**Calculated outward shift of the neighbours, maximum shift of a host atom and defect formation energy for nitrogen vacancies in crystals that contain nitrogen**

I calculated the outward shift of the neighbours, maximum shift of a host atom and defect formation energy of 19 nitrogen vacancies in crystals that contain nitrogen with PBEsol in Quantum ESPRESSO 7.5, and the table below lists the results.

\begin{tabular}{lrrrrr}
\hline
crystal & crystal structure & defect & mean outward shift of neighbours (Å) & max. shift of a host atom (Å) & defect formation energy (eV) \\
\hline
Al6PN5 & P3m1 & N vacancy (site 2 of 5), cell of 35 atoms & -0.032 & 0.134 & 5.835 \\
Al3InN4 & P3m1 & N vacancy (site 1 of 4), cell of 31 atoms & 0.000 & 0.068 & 5.358 \\
Si2GeN4 & Pm & N vacancy (site 8 of 8), cell of 27 atoms & -0.061 & 0.124 & 4.482 \\
Al2Ga3N5 & Cm & N vacancy (site 3 of 5), cell of 29 atoms & -0.058 & 0.075 & 4.312 \\
Sc5InN6 & P2/m & N vacancy (site 4 of 4), cell of 23 atoms & 0.071 & 0.076 & 3.982 \\
Zr3Hf2CN4 & R3m & N vacancy (site 2 of 4), cell of 29 atoms & 0.068 & 0.084 & 3.420 \\
Y3Sc5N8 & Pmm2 & N vacancy (site 4 of 6), cell of 31 atoms & 0.107 & 0.129 & 3.300 \\
YScN2 & P3m1 & N vacancy (site 1 of 6), cell of 35 atoms & 0.112 & 0.143 & 3.276 \\
HfTi2CN2 & Cm & N vacancy (next to 3 Hf and 3 Ti), −1.5\% biaxial strain in the (11-20) plane, cell of 23 atoms & 0.051 & 0.086 & 3.082 \\
LaY3N4 & Cmmm & N vacancy (next to 1 La and 5 Y), cell of 31 atoms & 0.110 & 0.128 & 3.025 \\
Ti2CN & Amm2 & N vacancy (site 2 of 3), cell of 23 atoms & 0.082 & 0.093 & 3.007 \\
YIn2N3 & P-3m1 & N vacancy (next to 3 In and 3 Y), cell of 23 atoms & 0.012 & 0.066 & 2.834 \\
ZrTi3N4 & Pm-3m & N vacancy (next to 6 Ti), cell of 31 atoms & 0.146 & 0.146 & 2.636 \\
GaInN2 & R3m & N vacancy (next to 3 Ga and 1 In), cell of 27 atoms & 0.048 & 0.330 & 2.521 \\
AlGaPN & P3m1 & N vacancy, cell of 35 atoms & -0.038 & 0.549 & 2.312 \\
ScIn3N4 & Pm-3m & N vacancy (next to 4 In and 2 Sc), cell of 31 atoms & 0.025 & 0.153 & 1.932 \\
TaWMo2N4 & P3m1 & N vacancy (next to 1 Mo and 3 Ta), cell of 31 atoms & -0.094 & 0.208 & 1.921 \\
ZrMoN2 & P-6m2 & N vacancy (next to 3 Mo and 2 Zr), cell of 31 atoms & 0.079 & 0.136 & 1.837 \\
Al2In2PN3 & Pm & N vacancy (site 1 of 3), −2.4\% biaxial strain in the (001) plane, cell of 31 atoms & 0.292 & 2.909 & -1.140 \\
\hline
\end{tabular}

Crystals with a larger maximum shift of a host atom mostly have a lower defect formation energy, though not without exceptions. An exception I find is the N vacancy in Al6PN5, whose maximum shift of a host atom (0.134 Å) is larger than that of the N vacancy in YIn2N3 (0.066 Å) while its defect formation energy (5.835 eV) is higher than that of the N vacancy in YIn2N3 (2.834 eV).

The N vacancy in Al6PN5 and the N vacancy in ZrMoN2 are almost equal in maximum shift of a host atom, at 0.134 Å and 0.136 Å. Their defect formation energies, 5.835 eV and 1.837 eV, are not. In this set the defect formation energy is lowest for the N vacancy in Al2In2PN3 (-1.140 eV) and highest for the N vacancy in Al6PN5 (5.835 eV). All defects here are neutral. Their energies refer to exchanging atoms with the pure elements.